Mean nearest-neighbour distance and formation energy of crystals of space group Cmmm

The table below lists the mean nearest-neighbour distance and formation energy of 7 crystals of space group Cmmm, as calculated with SevenNet-0 in SevenNet. The mean atomic mass follows from the formula and is therefore not a calculated result.

```
crystal       mean nearest-neighbour distance (Å)  formation energy (eV/atom)  mean atomic mass (u)
ZnPt3S6                                     2.386                     −0.3002                 84.30
TiAuPd                                      2.765                     −0.5505                117.09
La2Sc4GaInN8                                2.249                     −1.1690                 47.14
Ca2Br2O                                     2.620                     −2.2767                 51.19
TiSnO4                                      2.001                     −2.3662                 38.43
Zr2HfPb3O9                                  2.210                     −2.4682                 75.10
KLiTa2O6                                    2.139                     −2.6485                 50.39
```

ZnPt3S6 shows the highest formation energy in the table (−0.3002 eV/atom), while the lowest belongs to KLiTa2O6 (−2.6485 eV/atom). As the formation energy increases, the mean nearest-neighbour distance mostly increases too. Not every pair follows this pattern. For ZnPt3S6 the formation energy is −0.3002 eV/atom and for TiAuPd it is −0.5505 eV/atom, so ZnPt3S6 has the higher formation energy, yet the mean nearest-neighbour distance of ZnPt3S6, 2.386 Å, is smaller than the 2.765 Å of TiAuPd. Separating the 4 crystals that contain oxygen from the others gives mean formation energies of −2.4399 eV/atom and −0.6732 eV/atom, respectively.